## Calculated formation energy, volume per atom and density across crystals of space group P3m1 that contain molybdenum

We run UPET with PET-OMAD-S on 8 crystals of space group P3m1 that contain molybdenum and report their calculated formation energy, volume per atom and density in the table.

| crystal | formation energy (eV/atom) | volume per atom (Å³) | density (g/cm³) |
|---|---|---|---|
| TiNb2Mo3N6 | −0.98 | 10.0 | 8.368 |
| HfNb2Mo3N6 | −0.93 | 10.4 | 9.826 |
| ZrNb2Mo3N6 | −0.93 | 10.4 | 8.622 |
| TiMoC | −0.56 | 12.3 | 7.028 |
| WMoC | −0.08 | 12.3 | 13.112 |
| TiMoSeS | −0.86 | 15.0 | 7.053 |
| AlMo | 0.04 | 15.4 | 6.633 |
| WMo | 0.43 | 16.0 | 14.557 |

A larger volume per atom tends to go with a higher formation energy in this set. TiMoSeS and WMoC run against this tendency: TiMoSeS has the larger volume per atom of the two (15.0 Å³ against 12.3 Å³), yet its formation energy, −0.86 eV/atom, is lower than that of WMoC, −0.08 eV/atom.

At 16.0 Å³, the volume per atom of WMo exceeds that of every other crystal here, and at 10.0 Å³, the volume per atom of TiNb2Mo3N6 falls below all the rest. For the 3 crystals that contain niobium, the mean volume per atom is 10.3 Å³, while the remaining crystals average 14.2 Å³.